The table lists the calculated volume per atom and density of 15 crystals of space group Fm-3m, obtained with PBEsol in VASP. The mean atomic mass is not a calculated result but follows from the chemical formula.

\begin{tabular}{lrrr}
\hline
crystal & volume per atom (Å³) & density (g/cm³) & mean atomic mass (u) \\
\hline
Ta3Re & 16.63 & 18.2 & 182 \\
ZrSnI6 & 52.20 & 3.9 & 121 \\
BAsI6 & 38.72 & 4.5 & 106 \\
K3Na & 60.27 & 1.0 & 35 \\
K3Ge & 37.57 & 2.1 & 47 \\
Sr3Mg & 42.27 & 2.8 & 72 \\
CsRb2MoF6 & 21.69 & 3.9 & 51 \\
GaSn3 & 24.00 & 7.4 & 106 \\
CoSn3 & 20.87 & 8.3 & 104 \\
Ba3Mg & 45.95 & 3.9 & 109 \\
CaSiI6 & 47.24 & 3.6 & 104 \\
Pd3Bi & 16.90 & 13.0 & 132 \\
Ta3Os & 16.42 & 18.5 & 183 \\
RbBa3 & 64.81 & 3.2 & 124 \\
Ca3Mg & 34.91 & 1.7 & 36 \\
\hline
\end{tabular}

Of the crystals listed, Ta3Os has the highest density (18.5 g/cm³) and K3Na the lowest density (1.0 g/cm³). A higher density tends to go with a higher mean atomic mass. The tendency does not hold for CoSn3 and RbBa3: the density of CoSn3 is higher (8.3 g/cm³ against 3.2 g/cm³), while its mean atomic mass is lower (104 u against 124 u). In RbBa3 the volume per atom is 64.81 Å³, against 20.87 Å³ in CoSn3. This difference makes RbBa3 less dense than CoSn3, even though its atoms are heavier. The density increases steadily down the group: Ca3Mg 1.7 g/cm³, Sr3Mg 2.8 g/cm³, Ba3Mg 3.9 g/cm³.